Change in volume per atom and distance to the site's neighbours of point defects in crystals that contain ruthenium

We run PET-MAD-S 1.6 calculations in UPET 0.3.1 on 15 point defects in crystals that contain ruthenium and collect their change in volume per atom and distance to the site's neighbours in the table below.

```
crystal   crystal structure                                             defect  change in volume (%)  mean distance to neighbours (Å)
BaRuO3                 R-3m                         Bi-doped, cell of 30 atoms                 6.515                            2.277
AlRu              CsCl type                                             25% Nb                 5.253                            2.626
ZrTiRuN3               P3m1                                            8.33% S                 4.663                            2.397
Ga4Ru3                 C2/m  16.7% Ag, −0.5% biaxial strain in the (100) plane                 3.859                            2.713
Ru                      hcp                         Sb-doped, cell of 36 atoms                 1.357                            2.747
RuRe                   P3m1                                             20% Pt                 1.134                            2.755
LaRu2P2              I4/mmm                                             10% Ag                 0.894                            2.485
RhRu5                  Pmm2                                             25% Ag                 0.720                            2.708
RuRe2B2              P4/mbm                                            12.5% W                 0.634                            2.640
NbRu3            Cu3Au type                                           11.1% Zr                 0.508                            2.783
NiRuSi2              P4/mmm                         Ir-doped, cell of 32 atoms                 0.328                            2.688
TiAlRu2             Heusler                         Zn-doped, cell of 32 atoms                 0.060                            2.626
LaRuSi               P4/nmm                         As-doped, cell of 24 atoms                 0.057                            2.539
ZrRuP                  Pnma                          S-doped, cell of 24 atoms                −0.327                            2.625
Al2Ru                  Fddd                                             25% Si                −1.806                            2.633
```

Knowing the change in volume per atom of a crystal here tells us little about its distance to the site's neighbours. The distance to the site's neighbours runs from 2.277 Å for Bi-doped BaRuO3 up to 2.783 Å for NbRu3 with 11.1% Zr.